### A comparison of maximum gap near the Fermi level and maximum shift of a host atom for point defects in crystals that contain silicon

This table gives calculated values of the maximum gap near the Fermi level and maximum shift of a host atom for 10 point defects in crystals that contain silicon, with every calculation done in GPAW at the PBEsol level.

| crystal | crystal structure | defect | max. gap near the Fermi level (eV) | max. shift of a host atom (Å) |
|---|---|---|---|---|
| SiGe5N8 | F-43m | N vacancy (next to 3 Ge and 1 Si), cell of 27 atoms | 0.35 | 0.070 |
| SiGeO4 | C222_1 | O vacancy (site 1 of 2), cell of 23 atoms | 4.32 | 0.466 |
| ZnSiN2 | R3m | N vacancy (next to 1 Si), cell of 27 atoms | 1.13 | 0.276 |
| Si3SnO8 | Cmmm | O vacancy (next to 1 O, 2 Si and 1 Sn), cell of 23 atoms | 2.87 | 0.776 |
| Si7Ge5 | P3m1 | Ge-on-Si antisite (site 1 of 7), cell of 36 atoms | 0.26 | 0.043 |
| Si4Ge3Sn | Pmm2 | Ge-on-Sn antisite, cell of 32 atoms | 0.38 | 0.130 |
| SiGe | Pm | Si-on-Ge antisite (site 3 of 4), cell of 32 atoms | 0.27 | 0.041 |
| Ge2SiN4 | Imma | Si vacancy, cell of 27 atoms | 1.80 | 0.682 |
| Si4Ge5Sn | I-4 | H interstitial, cell of 41 atoms | 0.45 | 0.503 |
| Si5SnC6 | Cm | Si vacancy (site 1 of 5), cell of 23 atoms | 2.34 | 0.785 |

Crystals with a larger maximum gap near the Fermi level tend to have a larger maximum shift of a host atom as well, although this is a general tendency and not a strict rule. When the O vacancy in SiGeO4 and the Si vacancy in Ge2SiN4 are compared, the tendency is reversed: the O vacancy in SiGeO4 has the larger maximum gap near the Fermi level, 4.32 eV against 1.80 eV, yet its maximum shift of a host atom is smaller, 0.466 Å against 0.682 Å. Of all the crystals in the table, the O vacancy in SiGeO4 has the largest maximum gap near the Fermi level at 4.32 eV, while the Ge-on-Si antisite in Si7Ge5 has the smallest maximum gap near the Fermi level at 0.26 eV.